### Calculated density, Young's modulus and elastic constant C44 of crystals of space group P6_3/mmc

For each of 18 crystals of space group P6_3/mmc, the density, Young's modulus and elastic constant C44 were calculated with PBEsol using VASP and are given in the table below.

\begin{tabular}{lrrr}
\hline
crystal & density (g/cm³) & Young's modulus (GPa) & C44 (GPa) \\
\hline
GaAuO2 & 10.35 & 158 & 28.6 \\
LaZnPd2 & 8.79 & 87 & 30.8 \\
Zr2HfC & 8.65 & 193 & 60.0 \\
LiTaSe2 & 8.18 & 129 & 47.6 \\
Ti2Sn & 6.71 & 166 & 54.1 \\
KAuTe & 6.55 & 43 & 10.6 \\
CsHgSb & 6.41 & 32 & 9.6 \\
YInCd2O5 & 6.22 & 93 & 26.1 \\
Zn4Ga2O7 & 5.83 & 133 & 45.1 \\
Ti2Zn & 5.75 & 128 & 56.1 \\
ScInO3 & 5.40 & 163 & 63.7 \\
AlCuO2 & 5.13 & 214 & 38.1 \\
ScTi2N & 4.39 & 174 & 47.2 \\
Li2CuAs & 4.34 & 99 & 27.1 \\
Al & 2.76 & 81 & 27.1 \\
Li2MgGa & 2.39 & 33 & 5.1 \\
NaLiS & 1.97 & 57 & 25.5 \\
Ca & 1.64 & 22 & 6.5 \\
\hline
\end{tabular}

- The elastic constant C44 ranges from 5.1 GPa for Li2MgGa to 63.7 GPa for ScInO3.
- Most crystals with a higher elastic constant C44 also show a higher Young's modulus.
- Compare Ti2Zn and AlCuO2. The elastic constant C44 is 56.1 GPa for Ti2Zn and 38.1 GPa for AlCuO2, and the Young's modulus is 128 GPa for Ti2Zn and 214 GPa for AlCuO2. The crystal with the higher elastic constant C44 thus has the lower Young's modulus, against the tendency.
- The 3 crystals that contain titanium have a mean elastic constant C44 of 52.5 GPa. The others average 30.1 GPa.